### Crystals of space group Imm2 that contain fluorine: band gaps

Here are 6 crystals of space group Imm2 that contain fluorine with their band gaps. The values come from HSE06@PBE calculations run in GPAW. Before these calculations, the structures had been relaxed with PBE. Mean atomic mass comes from the formula alone, not from the calculations.

```
crystal     mean atomic mass (u)  band gap (eV)
CsInBrF2                      73           3.86
CsTlClF2                      82           3.44
CsTlBrF2                      91           3.34
NaLi2Ag2F5                    35           2.77
CsTlIF2                      100           2.76
Na2LiAg2F5                    36           2.68
```

Band gap and mean atomic mass don't follow each other in any obvious way here. The band gap runs from 2.68 eV for Na2LiAg2F5 up to 3.86 eV for CsInBrF2. Going down the group in CsTlClF2 3.44 eV, CsTlBrF2 3.34 eV, CsTlIF2 2.76 eV, the band gap falls at each step.